For 10 crystals that contain aluminium, the table gives the band gaps that PBE calculations in GPAW yield. The crystal structures come from an earlier relaxation with PBEsol. The calculations do not produce the mean atomic mass. It follows from the formula.

```
crystal               mean atomic mass (u)  band gap (eV)
AlGaIn2Bi2As2 (Pmm2)                111.77            0.0
ZnAlInO4 (Imma)                      38.74            2.2
Al2Ga2AsN3 (Pm)                      38.79            0.0
Al2CoIr (Pmma)                       76.28            0.0
Sc3AlB2N6 (Cm)                       22.29            1.2
AlN (wurtzite)                       20.49            4.2
ScAl2In3N6 (P3m1)                    43.95            0.8
Al2Ga2SbAs3 (Amm2)                   67.49            0.4
Li3Al2Bi2 (C2/m)                     70.39            0.0
Ti3Al5 (Pmmm)                        34.81            0.0
```

When we move to crystals whose mean atomic mass is higher, the band gap mostly becomes smaller. The tendency does not hold for ScAl2In3N6 and Ti3Al5. Although ScAl2In3N6 has a higher mean atomic mass (43.95 u against 34.81 u), its band gap is larger than that of Ti3Al5 (0.8 eV against 0.0 eV). Although the mean atomic mass of ZnAlInO4 (38.74 u) almost equals that of Al2Ga2AsN3 (38.79 u), their band gaps differ clearly: 2.2 eV against 0.0 eV.